The table below lists the band gap and volume per atom of 12 crystals of space group R-3c, all calculated with r2SCAN in GPAW 26.7.0.

| crystal | band gap (eV) | volume per atom (Å³) |
|---|---|---|
| TeS3 | 0.00 | 21.6 |
| ZnGeO3 | 1.93 | 11.1 |
| Cu5Mo | 0.00 | 12.4 |
| CaCO3 | 5.77 | 12.3 |
| AlH3 | 3.09 | 8.2 |
| AlF3 | 9.02 | 10.8 |
| CaGeO3 | 3.51 | 14.4 |
| NaNO3 | 3.64 | 12.3 |
| Cr2O3 | 2.58 | 9.7 |
| LaVO3 | 0.00 | 12.1 |
| CdCO3 | 3.42 | 11.5 |
| AlBiO3 | 2.94 | 10.8 |

The volume per atom does not follow the band gap in any evident way here.